For each of 12 crystals that contain germanium, the table gives the minimum direct gap, Young's modulus and longitudinal speed of sound, computed with r2SCAN using the VASP 6.6.1 code.

```
crystal,structure,minimum direct gap (eV),Young's modulus (GPa),longitudinal speed of sound (km/s)
Si3GeO8,Pmmm,4.871,496.91,10.858
CaGeO3,cubic perovskite,2.656,336.98,8.729
MgGeN2,R3m,0.618,188.71,7.512
Si13Ge,R3,1.678,166.28,8.555
Si7Ge,Amm2,0.849,164.55,8.221
Si3Ge,C2/m,1.085,160.62,7.576
SiGe2,C2/m,1.324,144.85,6.080
Mg4SiGe,P4/mmm,0.408,117.36,6.974
SiGe7,Amm2,0.471,103.51,5.148
GeO2,P3_121,4.149,65.32,4.299
GeS2,I-42d,3.183,40.41,3.844
GeSe2,I-42d,2.231,31.20,2.836
```

No crystal in the table has a longitudinal speed of sound above that of Si3GeO8, which comes to 10.858 km/s, and none falls below that of GeSe2, at 2.836 km/s. The Young's modulus and the longitudinal speed of sound move together for most of these crystals, a higher Young's modulus generally coming with a higher longitudinal speed of sound. The comparison of MgGeN2 with Si7Ge goes against the trend. With 188.71 GPa to 164.55 GPa, MgGeN2 has the higher Young's modulus, but with 7.512 km/s to 8.221 km/s, its longitudinal speed of sound is the lower of the two. A mean longitudinal speed of sound of 7.630 km/s for the 7 crystals that contain silicon compares with 5.444 km/s for all the others.